## Tabulated densities of states near the Fermi level of crystals of space group P3m1 that contain tellurium

Calculations with PBEsol, carried out in FLEUR, provide the densities of states near the Fermi level of the 7 crystals of space group P3m1 that contain tellurium listed below. Structural relaxation was carried out in advance with rev-vdW-DF2, not with the method used for the values reported here. The mean atomic mass listed in the table is obtained from the formula and not from the calculations.

<table>
<tr><th>crystal</th><th>DOS within 0.2 eV of the Fermi level (states/eV per atom)</th><th>mean atomic mass (u)</th></tr>
<tr><td>B2TeC</td><td>0.236</td><td>40</td></tr>
<tr><td>GaGe2SbTe5</td><td>0.297</td><td>108</td></tr>
<tr><td>CrTeSe</td><td>0.521</td><td>86</td></tr>
<tr><td>TaWTe3Se</td><td>0.633</td><td>138</td></tr>
<tr><td>TiTaTe3Se</td><td>0.734</td><td>115</td></tr>
<tr><td>TaSnTe3Se</td><td>0.815</td><td>127</td></tr>
<tr><td>TaNbTe3Se</td><td>1.001</td><td>123</td></tr>
</table>

The density of states near the Fermi level ranges from 0.236 states/eV per atom for B2TeC to 1.001 states/eV per atom for TaNbTe3Se. The data indicate that density of states near the Fermi level and mean atomic mass tend to increase together. A higher density of states near the Fermi level is mostly accompanied by a higher mean atomic mass. One exception is TaNbTe3Se, compared with TaWTe3Se. Although the density of states near the Fermi level of TaNbTe3Se is higher (1.001 states/eV per atom against 0.633 states/eV per atom), its mean atomic mass (123 u) is lower than that of TaWTe3Se (138 u). A mean density of states near the Fermi level of 0.796 states/eV per atom is obtained for the 4 crystals that contain tantalum, against 0.351 states/eV per atom for all others.